Formation energy and mean nearest-neighbour distance of crystals of two elements

The numbers in this table are calculated, not measured: formation energy and mean nearest-neighbour distance for 15 crystals of two elements, from PET-OMat-S runs in UPET 0.3.1. For the mean atomic mass, the formula is all we need, so it isn't a result of the calculations.

| crystal | structure | formation energy (eV/atom) | mean atomic mass (u) | mean nearest-neighbour distance (Å) |
|---|---|---|---|---|
| NiCu2 | Immm | 0.02 | 61.93 | 2.511 |
| CoCu | P3m1 | 0.06 | 61.24 | 2.478 |
| ZnBi | Pbca | 0.13 | 137.18 | 2.755 |
| TiGe3 | Pm-3n | -0.02 | 66.44 | 2.655 |
| SmBi | rock salt | -0.91 | 179.67 | 3.222 |
| VRe3 | Cmmm | 0.03 | 152.39 | 2.615 |
| AuSn4 | Ccce | -0.09 | 134.36 | 2.925 |
| CuPt3 | Cu3Au type | -0.11 | 162.20 | 2.751 |
| InSe | rock salt | -0.44 | 96.90 | 2.964 |
| NaAs | P4/mmm | -0.24 | 48.96 | 2.998 |
| Ni2Rh | CdI2 type | 0.06 | 73.43 | 2.519 |
| BaSb2 | P2_1/m | -0.71 | 126.95 | 3.152 |
| NbW7 | C2/m | -0.03 | 172.47 | 2.764 |
| CoCu | R-3m | 0.14 | 61.24 | 2.492 |
| IrRu | P-3m1 | -0.02 | 146.64 | 2.654 |

The formation energy of CoCu (R-3m) is highest in the table at 0.14 eV/atom, while that of SmBi is lowest at -0.91 eV/atom. In most cases the crystal with the higher formation energy has the smaller mean nearest-neighbour distance. Not every pair follows it. For ZnBi the formation energy is 0.13 eV/atom and for NiCu2 it is 0.02 eV/atom, but the mean nearest-neighbour distance of ZnBi (2.755 Å) is larger than that of NiCu2 (2.511 Å).